**Table of volume per atom, formation energy and bulk modulus for crystals of four elements**

Calculations with PET-MAD-S 1.6+D3(BJ) in UPET give the volume per atom, formation energy and bulk modulus of the 13 crystals of four elements shown in the table. The mean atomic mass is not a result of the calculations. It follows directly from the chemical formula.

| crystal | structure | mean atomic mass (u) | volume per atom (Å³) | formation energy (eV/atom) | bulk modulus (GPa) |
|---|---|---|---|---|---|
| Hf2TiSi3C6 | Cm | 46.8 | 12.5 | -0.17 | 192 |
| YScInN3 | Imm2 | 48.5 | 12.7 | -1.44 | 185 |
| MgZnHgS3 | P3m1 | 64.4 | 22.3 | -0.99 | 64 |
| Mg3Cd3TeS5 | P31m | 58.2 | 25.0 | -1.20 | 56 |
| Mg4Te2SeS | Pmm2 | 57.9 | 28.3 | -1.30 | 45 |
| Ba2SnPbF8 | P4mm | 62.7 | 17.2 | -3.39 | 40 |
| Mg2Cd3HgTe6 | C2 | 112.7 | 34.1 | -0.66 | 39 |
| HfGeSeS3 | P3m1 | 71.0 | 21.8 | -1.01 | 36 |
| Al8Te2Se3S3 | P3m1 | 50.3 | 25.1 | -0.76 | 34 |
| Cu2WSe2S2 | Fmm2 | 76.1 | 22.2 | -0.47 | 30 |
| In6TeSe2S3 | Cm | 89.2 | 28.8 | -0.66 | 29 |
| In4TeSe2S | P3m1 | 97.1 | 29.8 | -0.62 | 29 |
| Rb4TiPtBr12 | P-3m1 | 85.8 | 31.3 | -1.62 | 15 |

The mean atomic mass and the bulk modulus tend to run in opposite directions: where the mean atomic mass is higher, the bulk modulus is usually lower. An exception: MgZnHgS3 has a higher mean atomic mass than Al8Te2Se3S3 (64.4 u and 50.3 u), but the bulk modulus of MgZnHgS3, 64 GPa, is higher than that of Al8Te2Se3S3, 34 GPa. Another counterexample follows from the values for Mg2Cd3HgTe6 and Cu2WSe2S2. The mean atomic mass is 112.7 u for Mg2Cd3HgTe6 and 76.1 u for Cu2WSe2S2, and the bulk modulus is 39 GPa for Mg2Cd3HgTe6 and 30 GPa for Cu2WSe2S2, so Mg2Cd3HgTe6 has the higher mean atomic mass but its bulk modulus is higher. Of the crystals in the table, 8 contain sulfur. Their mean bulk modulus is 40 GPa, against 94 GPa for the others. The bulk modulus ranges from 15 GPa for Rb4TiPtBr12 to 192 GPa for Hf2TiSi3C6.

The calculations leave open whether each of these crystals can be made. Some exist only on paper.